**Crystals that contain sulfur: density and bulk modulus**

Here we compare 8 crystals that contain sulfur by their density and bulk modulus. All values come from calculations with LDA in VASP 6.6.1.

```json
[
  {"crystal": "WS3 (ReO3 type)", "density (g/cm³)": 4.725, "bulk modulus (GPa)": 108},
  {"crystal": "Zn2SeS (R3m)", "density (g/cm³)": 4.982, "bulk modulus (GPa)": 78},
  {"crystal": "Zn3CdSe3S (R3m)", "density (g/cm³)": 5.396, "bulk modulus (GPa)": 71},
  {"crystal": "LiBS2 (P3m1)", "density (g/cm³)": 2.371, "bulk modulus (GPa)": 68},
  {"crystal": "Sn2SeS (R-3m)", "density (g/cm³)": 5.932, "bulk modulus (GPa)": 64},
  {"crystal": "Cd2SeS (R3m)", "density (g/cm³)": 5.436, "bulk modulus (GPa)": 63},
  {"crystal": "Hg2SeS (R3m)", "density (g/cm³)": 8.033, "bulk modulus (GPa)": 62},
  {"crystal": "Cd4Te2SeS (Pmm2)", "density (g/cm³)": 5.796, "bulk modulus (GPa)": 53}
]
```

The bulk modulus ranges from 53 GPa for Cd4Te2SeS to 108 GPa for WS3. In most cases, a crystal with a higher density shows a lower bulk modulus. The tendency does not hold for Zn2SeS and LiBS2. Although Zn2SeS has a higher density (4.982 g/cm³ against 2.371 g/cm³), its bulk modulus is higher than that of LiBS2 (78 GPa against 68 GPa). Compared with measurements, LDA usually gives slightly smaller volumes and therefore slightly higher densities.